Mean nearest-neighbour distance and minimum direct gap of single layers

For 8 single layers I computed the mean nearest-neighbour distance and minimum direct gap with revPBE in Quantum ESPRESSO, and the results are collected in the table below.

| crystal | mean nearest-neighbour distance (Å) | minimum direct gap (eV) |
|---|---|---|
| Sb2Te2Se | 2.9920 | 0.90 |
| HfIN | 2.4603 | 2.23 |
| InI | 3.2852 | 2.38 |
| HfBrN | 2.4022 | 2.44 |
| HfNCl | 2.3457 | 2.56 |
| ZrTe2O8 | 1.8601 | 2.62 |
| InBr | 3.0525 | 2.63 |
| InCl | 2.8747 | 2.98 |

In this table the mean nearest-neighbour distance and the minimum direct gap show no clear relation to each other. Of all the entries, InCl shows the largest minimum direct gap (2.98 eV) and Sb2Te2Se the smallest (0.90 eV).